Surface energy, work function and density of states near the Fermi level of films with (100) faces

This table contains calculated values of surface energy, work function and density of states near the Fermi level for 9 films with (100) faces. All calculations were done in VASP 6.6.1 using r2SCAN.

<table>
<tr><th>crystal</th><th>crystal structure</th><th>film</th><th>surface energy (J/m²)</th><th>work function (eV)</th><th>DOS within 0.2 eV of the Fermi level (states/eV per atom)</th></tr>
<tr><td>Hf2Si(100)</td><td>I4/mcm</td><td>9.8 Å</td><td>2.8</td><td>2.9</td><td>0.65</td></tr>
<tr><td>HfSi(100)</td><td>Pnma</td><td>3.4 Å</td><td>2.6</td><td>3.0</td><td>0.80</td></tr>
<tr><td>Hf3Si2(100)</td><td>P4/mbm</td><td>7.0 Å</td><td>2.5</td><td>3.9</td><td>1.01</td></tr>
<tr><td>TiSi(100)</td><td>Cmmm</td><td>7.2 Å</td><td>1.6</td><td>3.9</td><td>0.60</td></tr>
<tr><td>Al6CuRu2(100)</td><td>C2/m</td><td>16.7 Å</td><td>1.7</td><td>4.0</td><td>0.31</td></tr>
<tr><td>ThRh2Si2(100)</td><td>I4/mmm</td><td>6.1 Å</td><td>2.0</td><td>4.1</td><td>0.73</td></tr>
<tr><td>NiCu5(100)</td><td>C2/m</td><td>15.0 Å</td><td>1.8</td><td>4.4</td><td>0.44</td></tr>
<tr><td>Ti2NiPtSi2(100)</td><td>Pmn2_1</td><td>7.4 Å</td><td>2.5</td><td>4.6</td><td>0.73</td></tr>
<tr><td>V8N(100)</td><td>P4_2/mnm</td><td>8.6 Å</td><td>2.9</td><td>4.8</td><td>1.02</td></tr>
</table>

- The surface energy is highest for V8N(100) (2.9 J/m²) and lowest for TiSi(100) (1.6 J/m²).
- For most crystals in the table, a higher density of states near the Fermi level corresponds to a higher surface energy.
- Hf3Si2(100) has a higher density of states near the Fermi level than Hf2Si(100) (1.01 states/eV per atom against 0.65 states/eV per atom), but its surface energy is lower (2.5 J/m² against 2.8 J/m²).